This report covers 7 films that contain calcium. For each of them I calculated the work function and density of states near the Fermi level with LDA in CP2K, and the table gives the values. Before these calculations, the structures had been relaxed with PBE.

```
crystal,crystal structure,film,work function (eV),DOS within 0.2 eV of the Fermi level (states/eV per atom)
CaMnSi(100),P4/nmm,3.9 Å,2.522,0.9
CaMnBi2(100),P4/nmm,9.1 Å,3.987,0.7
Ca2AgSi(010),Amm2,7.8 Å,3.111,0.6
CaNi2Si2(100),I4/mmm,8.0 Å,4.201,0.6
Ca3Al2GaSb(100),Imm2,6.5 Å,3.665,0.4
CaAl2Si2(11-20),P-3m1,6.2 Å,4.287,0.3
CaSi2(11-20),CdI2 type,9.7 Å,4.205,0.3
```

Broadly, a crystal with a higher density of states near the Fermi level has a smaller work function in these results. I note an exception in CaMnBi2(100) compared with Ca2AgSi(010): its density of states near the Fermi level is higher (0.7 states/eV per atom versus 0.6 states/eV per atom), while its work function is larger (3.987 eV versus 3.111 eV).